Calculation record: band gap and maximum zone-centre phonon frequency without LO shift of crystals that contain arsenic

This table contains 10 crystals that contain arsenic. For each, the band gap and maximum zone-centre phonon frequency without LO shift were calculated with LDA in Quantum ESPRESSO.

| crystal | structure | band gap (eV) | max. phonon at Γ, no LO shift (cm⁻¹) |
|---|---|---|---|
| Al4AsP3 | P3m1 | 1.51 | 457.1 |
| Al3AsP2 | I-4m2 | 1.33 | 442.6 |
| Ga4AsP3 | P-4m2 | 1.25 | 377.8 |
| Al4AsP3 | R3m | 1.17 | 460.2 |
| Al4Sb3As | P3m1 | 0.28 | 357.7 |
| AlGaSbAs | P3m1 | 0.28 | 331.1 |
| In3AsP2 | I-4m2 | 0.21 | 322.4 |
| ScAs | rock salt | 0.00 | 257.7 |
| NiAs | NiAs type | 0.00 | 305.2 |
| InAs | zinc blende | 0.00 | 214.6 |

The maximum zone-centre phonon frequency without LO shift and the band gap tend to rise together: where the maximum zone-centre phonon frequency without LO shift is higher, the band gap is mostly larger as well. Compared with Al3AsP2, Al4AsP3 (R3m) has a higher maximum zone-centre phonon frequency without LO shift (460.2 cm⁻¹ against 442.6 cm⁻¹) but a band gap that is smaller (1.17 eV against 1.33 eV). This pair runs against the tendency. The mean band gap is 1.09 eV among the 5 crystals that contain phosphorus and 0.11 eV among the others.